Table of density of states near the Fermi level and work function for films with (100) faces that contain oxygen

The values below are calculated, not measured. They give the density of states near the Fermi level and work function of 10 films with (100) faces that contain oxygen, from PBE runs in GPAW 26.7.0.

| crystal | crystal structure | film | DOS within 0.2 eV of the Fermi level (states/eV per atom) | work function (eV) |
|---|---|---|---|---|
| Ti3SeO5(100) | – | 14 Å, Se at the surface | 0.32 | 5.5 |
| CrMoO4(100) | Cmmm | 9.7 Å | 0.48 | 5.5 |
| Ir2SO3(100) | – | 9 Å, S at the surface | 0.53 | 5.3 |
| MoO2(100) | P4_2/mnm | 11.7 Å | 0.37 | 4.7 |
| Ti2TeO3(100) | – | 9 Å, Te at the surface | 0.42 | 4.6 |
| Nb3W3Se2O10(100) | – | 11 Å, Se at the surface | 0.53 | 4.6 |
| Hf3WO8(100) | Cmmm | 10.2 Å | 0.66 | 4.4 |
| W2SeO3(100) | – | 10 Å, Se at the surface | 0.45 | 4.1 |
| ZrTi2O(100) | Cmmm | 4.7 Å | 1.36 | 3.8 |
| CsO2(100) | I4/mmm | 6.7 Å | 2.32 | 3.7 |

Crystals with a larger work function mostly have a lower density of states near the Fermi level. There are exceptions. Among the departures from this tendency is CrMoO4(100). Its work function of 5.5 eV exceeds the 4.7 eV of MoO2(100), whereas its density of states near the Fermi level (0.48 states/eV per atom) is higher than the 0.37 states/eV per atom found for MoO2(100).